Listed here are 8 films that contain copper with their density of states near the Fermi level and work function. All values were calculated with r2SCAN in VASP 6.6.1. All calculations use structures relaxed beforehand with PBEsol.

| crystal | crystal structure | film | DOS within 0.2 eV of the Fermi level (states/eV per atom) | work function (eV) |
|---|---|---|---|---|
| Al4Cu5Ir(010) | C2/m | 4.0 Å | 0.56 | 4.515 |
| CuAu(110) | P4/mmm | 16.0 Å | 0.30 | 4.896 |
| MgCu2O3(010) | Pmmn | 14.0 Å | 0.48 | 5.511 |
| TiCuRu2(110) | P4/mmm | 8.7 Å | 1.06 | 4.500 |
| NiCu2(100) | Immm | 3.7 Å | 0.51 | 4.442 |
| TlCu2S2(101) | I4/mmm | 10.7 Å | 0.50 | 5.436 |
| Al2Cu(001) | – | 13 Å, Cu at the surface | 0.34 | 4.196 |
| YCu2Si2(100) | – | 8 Å, Cu at the surface | 0.37 | 4.196 |

Of all entries, TiCuRu2(110) has the highest density of states near the Fermi level (1.06 states/eV per atom) and CuAu(110) the lowest (0.30 states/eV per atom). In this set of crystals, the work function does not follow the density of states near the Fermi level in any clear way.